**Computed lattice parameter a, density, band gap and formation energy across crystals of space group Fm-3m**

The table below lists the lattice parameter a, density, band gap and formation energy of 7 crystals of space group Fm-3m, all calculated with revPBE in GPAW 26.7.0.

```
crystal,a (Å),density (g/cm³),band gap (eV),formation energy (eV/atom)
TaW3,6.4403,18.21,0.00,-0.082
AgW3,6.4294,16.48,0.00,0.690
TaNi3,5.8913,11.60,0.00,-0.179
TaNb3,6.6463,10.40,0.00,-0.001
LaPb2PO6,8.2367,8.09,2.12,-1.698
Ba2LaPO6,8.3487,6.17,4.28,-2.475
SrCaSn2O6,8.2109,5.53,1.11,-1.952
```

Looking at band gap and lattice parameter a side by side, most crystals with a larger band gap also show a larger lattice parameter a.